This table collects the calculated substitution energy and distance to the site's neighbours of 11 silver-doped crystals. All values come from r2SCAN calculations carried out in the unnamed plane-wave code.

```
crystal   crystal structure                      defect  substitution energy (eV)  mean distance to neighbours (Å)
MgHgS2                   Cm  Ag-doped, cell of 32 atoms                     4.001                           2.5127
CdGeAs2               I-42d  Ag-doped, cell of 40 atoms                     1.127                           2.5652
SrNi2Ge            P6_3/mmc  Ag-doped, cell of 32 atoms                     0.740                           2.6037
Cu3PSe4              Pmn2_1  Ag-doped, cell of 32 atoms                     0.180                           2.6204
Al4CuIr                R-3m  Ag-doped, cell of 24 atoms                     2.287                           2.6444
Ir3W               P6_3/mmc  Ag-doped, cell of 24 atoms                     2.343                           2.7695
Pt3Ru2                 R-3m  Ag-doped, cell of 35 atoms                     0.229                           2.8006
TaPd3                I4/mmm  Ag-doped, cell of 36 atoms                     1.217                           2.8016
Sr2InPd2               C2/c  Ag-doped, cell of 30 atoms                     1.004                           2.8302
In2Au          antifluorite  Ag-doped, cell of 24 atoms                     0.788                           2.8512
Y3Pt4                   R-3  Ag-doped, cell of 28 atoms                     1.879                           2.9254
```

At 4.001 eV, the substitution energy of Ag-doped MgHgS2 is the highest in the table. The substitution energy of Ag-doped Cu3PSe4, at 0.180 eV, is the lowest. Within this set of crystals, the substitution energy cannot be read off from the distance to the site's neighbours. Only neutral defects are included, and their energies are stated relative to the pure elements as the source and sink of atoms.